Results for crystals of space group P3m1: minimum optical phonon frequency, formation energy, maximum zone-centre phonon frequency without LO shift and volume per atom

For 8 crystals of space group P3m1, the minimum optical phonon frequency, formation energy, maximum zone-centre phonon frequency without LO shift and volume per atom were calculated in SevenNet at the SevenNet-l3i5 level and are listed in the table.

| crystal | min. optical phonon at Γ (cm⁻¹) | formation energy (eV/atom) | max. phonon at Γ, no LO shift (cm⁻¹) | volume per atom (Å³) |
|---|---|---|---|---|
| VMoN2 | 91.5 | −0.763 | 683.2 | 9.57 |
| ZrMo3CN3 | 69.4 | −0.548 | 602.9 | 10.80 |
| LiInS2 | −27.5 | −0.678 | 398.4 | 23.96 |
| Si5Sn7 | 18.6 | 0.172 | 394.2 | 28.93 |
| CoNiCuIr | 60.8 | 0.064 | 382.1 | 12.26 |
| AlIn2As3 | 41.0 | −0.303 | 319.7 | 27.60 |
| Re7Mo3 | −32.9 | 0.116 | 210.9 | 15.51 |
| InCuSn | 51.9 | 0.113 | 162.2 | 22.41 |

The largest volume per atom in the table belongs to Si5Sn7 (28.93 Å³), the smallest to VMoN2 (9.57 Å³). Crystals with a larger volume per atom mostly have a lower minimum optical phonon frequency. AlIn2As3 and Re7Mo3 break the pattern. AlIn2As3 has the larger volume per atom, 27.60 Å³ to 15.51 Å³, but its minimum optical phonon frequency is higher, 41.0 cm⁻¹ to −32.9 cm⁻¹. The table lists imaginary phonon frequencies as negative numbers. Where one appears, the structure is not stable in this form.